The density of states near the Fermi level and surface energy reported here for 6 films that contain nitrogen are calculated values. They were obtained with GPAW, using PBEsol.

| crystal | crystal structure | film | DOS within 0.2 eV of the Fermi level (states/eV per atom) | surface energy (J/m²) |
|---|---|---|---|---|
| YSc2N3(10-10) | P-3m1 | 11.3 Å | 0.302 | 3.151 |
| TaN(10-11) | P-62m | 9.7 Å | 0.359 | 2.727 |
| Zr2TiN3(10-10) | P-3m1 | 10.9 Å | 0.413 | 2.898 |
| Ba2N(11-20) | R-3m | 3.9 Å | 0.466 | 0.235 |
| HfWN2(11-20) | P-6m2 | 7.3 Å | 0.550 | 2.697 |
| Zr2Ti2VN5(010) | Imm2 | 4.4 Å | 0.612 | 1.436 |

The densities of states near the Fermi level and surface energies in the table are broadly anticorrelated: crystals with a higher density of states near the Fermi level mostly show a lower surface energy. This trend is not followed by Zr2TiN3(10-10) and TaN(10-11). For Zr2TiN3(10-10), the density of states near the Fermi level is 0.413 states/eV per atom and the surface energy is 2.898 J/m², while for TaN(10-11) they are 0.359 states/eV per atom and 2.727 J/m². Thus the density of states near the Fermi level of Zr2TiN3(10-10) is higher, but its surface energy is higher.